Calculated lattice parameter a and elastic constant C44 of crystals of space group Pa-3

This table gives lattice parameter a and elastic constant C44 for 9 crystals of space group Pa-3. The values are not measured. They were calculated with PBEsol, using the unnamed plane-wave code.

\begin{tabular}{lrr}
\hline
crystal & a (Å) & C44 (GPa) \\
\hline
RuO2 & 4.8168 & 176.06 \\
HfO2 & 5.1473 & 95.91 \\
TiO2 & 4.8441 & 95.53 \\
InHO2 & 5.3209 & 72.38 \\
NiAs2 & 5.7065 & 46.61 \\
NiSe2 & 5.8294 & 46.31 \\
TlHO2 & 5.5254 & 45.26 \\
MoSe2 & 6.1886 & 38.30 \\
PtSe2 & 6.1384 & 37.95 \\
\hline
\end{tabular}

- In general, the lattice parameter a is smaller where the elastic constant C44 is higher, although there are exceptions.
- HfO2 and TiO2 do not follow this tendency. HfO2 has the higher elastic constant C44 (95.91 GPa against 95.53 GPa), but its lattice parameter a is larger (5.1473 Å against 4.8441 Å).
- Split the table in two groups. The 5 crystals that contain oxygen have a mean elastic constant C44 of 97.03 GPa, and all others have a mean of 42.29 GPa.